# Band gap and lattice parameter a for a set of crystals of space group Pa-3

The table below lists the band gap and lattice parameter a of 11 crystals of space group Pa-3, calculated with HSE06 in the unnamed code. Keep in mind that the mean atomic mass is given by the formula. It is not an output of the calculations.

```
crystal  mean atomic mass (u)  band gap (eV)  a (Å)
MgO2                    18.77           6.56   4.83
CdO2                    48.14           3.06   5.32
PdSe2                   88.12           0.00   6.21
GeN2                    33.55           3.95   4.66
MoP2                    52.63           0.00   6.00
SnO2                    50.24           2.67   5.09
SiO2                    20.03           6.64   4.43
ZnO2                    32.46           4.51   4.89
PtBi2                  204.35           0.00   6.73
PtSe2                  117.67           0.00   6.15
PtN2                    74.36           2.67   4.78
```

- If you split the table into the 5 crystals that contain oxygen and the rest, the mean band gap is 4.69 eV for the first group and 1.10 eV for the second.
- Crystals with a higher mean atomic mass tend to have a smaller band gap.
- SiO2 and MgO2 go against this tendency. The mean atomic mass is 20.03 u for SiO2 and 18.77 u for MgO2, so it is higher for SiO2, but the band gap of SiO2 is larger: 6.64 eV compared with 6.56 eV.